We calculated the distance to the site's neighbours and change in volume per atom of 18 point defects in crystals that contain gallium. The method was PBE. The program was VASP. The results are collected in the table below.

| crystal | crystal structure | defect | mean distance to neighbours (Å) | change in volume (%) |
|---|---|---|---|---|
| Ga2PN | P3m1 | 11.1% S, −2% biaxial strain in the (0001) plane | 2.42 | 1.0 |
| ZnAlGaO4 | R3m | 25% N | 1.83 | 3.2 |
| Ga3In3SbAs5 | Cm | Si-doped, cell of 36 atoms | 2.50 | -0.4 |
| AlGaO3 | C2/m | 25% Pb | 2.15 | 7.5 |
| GaP | I-4m2 | Si-doped, +1.2% biaxial strain in the (001) plane, cell of 32 atoms | 2.31 | -0.4 |
| Al2GaBAs4 | Pm | Ge-doped, cell of 32 atoms | 2.58 | 3.4 |
| AlGa5N6 | P31m | 16.7% C | 1.98 | 2.2 |
| GaInSb2 | R3m | 25% Te | 2.98 | 4.8 |
| Al2GaInP4 | Pm | 6.25% Ge | 2.50 | 0.8 |
| AlGa3As2N2 | P3m1 | Sn-doped, cell of 32 atoms | 2.14 | 2.7 |
| GaAlN2 | P3m1 | 5.56% C | 1.97 | 1.0 |
| Ga2In3AsP4 | R3m | Te-doped, cell of 30 atoms | 2.83 | 3.3 |
| AlGaIn4Sb6 | Pm | Cd-doped, cell of 24 atoms | 2.82 | -0.4 |
| AlGa5P2N4 | Cm | 8.33% C | 2.01 | 0.0 |
| GaInSbP | Pmm2 | Si-doped, cell of 32 atoms | 2.52 | -1.9 |
| GaIn2Te3 | P-3m1 | Si-doped, cell of 24 atoms | 2.94 | -0.9 |
| Ga4InAs5 | R3m | Be-doped, cell of 30 atoms | 2.32 | -2.8 |
| GaIn2As2P | P3m1 | Ge-doped, cell of 24 atoms | 2.55 | 1.0 |

We looked for a connection between the change in volume per atom and the distance to the site's neighbours. In this table, none is clearly visible. Which crystal has the largest distance to the site's neighbours? The answer is GaInSb2 with 25% Te, with 2.98 Å. The smallest distance to the site's neighbours is found for ZnAlGaO4 with 25% N, with 1.83 Å. Some crystals contain indium. There are 9 of them. On average, their distance to the site's neighbours is 2.66 Å. For the others, the average is 2.15 Å.